# Fermi velocity and density of states near the Fermi level for a set of crystals that contain nitrogen: calculated values

The table below lists the Fermi velocity and density of states near the Fermi level of 6 crystals that contain nitrogen, calculated with RPBE in Elk 10.4.9. All calculations were performed on structures that had been relaxed beforehand with PBEsol. Mean atomic masses are included for reference. They follow from the formula and are not outputs of the calculations.

<table>
<tr><th>crystal</th><th>mean Fermi velocity (×10⁵ m/s)</th><th>DOS within 0.2 eV of the Fermi level (states/eV per atom)</th><th>mean atomic mass (u)</th></tr>
<tr><td>WN (zinc blende)</td><td>4.817</td><td>0.922</td><td>98.92</td></tr>
<tr><td>WN (wurtzite)</td><td>4.015</td><td>0.671</td><td>98.92</td></tr>
<tr><td>NbN (rock salt)</td><td>8.558</td><td>0.476</td><td>53.46</td></tr>
<tr><td>TiN (rock salt)</td><td>7.292</td><td>0.405</td><td>30.94</td></tr>
<tr><td>HfN (rock salt)</td><td>10.883</td><td>0.303</td><td>96.25</td></tr>
<tr><td>WN (C2/m)</td><td>5.889</td><td>0.198</td><td>98.92</td></tr>
</table>

At the two ends of the range in Fermi velocity are WN (wurtzite), with 4.015 ×10⁵ m/s, and HfN, with 10.883 ×10⁵ m/s. Crystals with a higher Fermi velocity tend to have a lower mean atomic mass, although the relation is not strict. Not every pair follows the trend, however. HfN has a higher Fermi velocity than TiN, with 10.883 ×10⁵ m/s compared with 7.292 ×10⁵ m/s, but its mean atomic mass of 96.25 u is higher than the 30.94 u of TiN.